Crystals that contain scandium, band gap and formation energy

This table holds calculated band gap and formation energy for 7 crystals that contain scandium. The method was PBEsol, and the program was ABINIT. Unlike the other columns, mean atomic mass is taken from the formula, not calculated.

```
crystal   structure  band gap (eV)  mean atomic mass (u)  formation energy (eV/atom)
ScBN2         P-6m2          0.000                 20.95                      -0.267
ScN        P6_3/mmc          0.342                 29.48                      -1.980
Sc5InN6       P-6m2          1.050                 35.30                      -1.622
Sc3InN4        P2/c          1.046                 38.21                      -1.521
ScTaO4           Pc          2.992                 48.32                      -3.274
ScTaO4         P2/c          4.125                 48.32                      -3.288
Sc3Ge2Cl      P-3m1          0.000                 52.60                      -1.006
```

Of all entries, ScBN2 has the highest formation energy (-0.267 eV/atom) and ScTaO4 (P2/c) the lowest (-3.288 eV/atom). A larger band gap tends to go with a lower formation energy, with some exceptions. An exception is Sc5InN6. Its band gap, 1.050 eV, is larger than that of ScN, 0.342 eV, but its formation energy, -1.622 eV/atom, is higher than the -1.980 eV/atom of ScN. Mean formation energy: -1.347 eV/atom for the 4 crystals that contain nitrogen, -2.523 eV/atom for the others.